This page collects 8 point defects in crystals that contain arsenic together with their maximum shift of a host atom, outward shift of the neighbours and defect formation energy, which we calculated with PET-OMat-S+D3(BJ) using UPET.

| crystal | crystal structure | defect | max. shift of a host atom (Å) | mean outward shift of neighbours (Å) | defect formation energy (eV) |
|---|---|---|---|---|---|
| AlGa2As3 | P3m1 | Al-on-Ga antisite (site 2 of 2), cell of 24 atoms | 0.01 | -0.007 | -0.24 |
| Ga4In2As3P3 | Cm | As-on-In antisite (next to 4 As), cell of 24 atoms | 0.07 | -0.019 | 1.44 |
| Ga4Sb2AsP | Pm | P-on-Ga antisite (site 1 of 4), cell of 32 atoms | 0.14 | 0.005 | 1.87 |
| Al2AsP | P-4m2 | P-on-Al antisite, cell of 32 atoms | 0.06 | 0.031 | 2.67 |
| Ga2In3As2P3 | R3m | As vacancy (next to 3 Ga and 1 In), cell of 29 atoms | 0.61 | -0.194 | 2.95 |
| Al2GaSb2As | Imm2 | Sb vacancy, cell of 29 atoms | 0.67 | -0.318 | 2.96 |
| AlAs | wurtzite | As vacancy, cell of 47 atoms | 0.30 | -0.261 | 3.75 |
| BaZnAsF | P4/nmm | Ba vacancy, cell of 31 atoms | 0.22 | 0.224 | 5.56 |

Crystals with a larger maximum shift of a host atom mostly have a higher defect formation energy as well, although the trend is not strict. The As vacancy in Ga2In3As2P3 and the Ba vacancy in BaZnAsF break the pattern: the As vacancy in Ga2In3As2P3 has the larger maximum shift of a host atom of the two (0.61 Å versus 0.22 Å), and still its defect formation energy (2.95 eV) is lower than that of the Ba vacancy in BaZnAsF (5.56 eV). Looking at the defect formation energy, the values span from -0.24 eV for the Al-on-Ga antisite in AlGa2As3 to 5.56 eV for the Ba vacancy in BaZnAsF. We consider only neutral defects, with energies taken for atoms exchanged with the pure elements.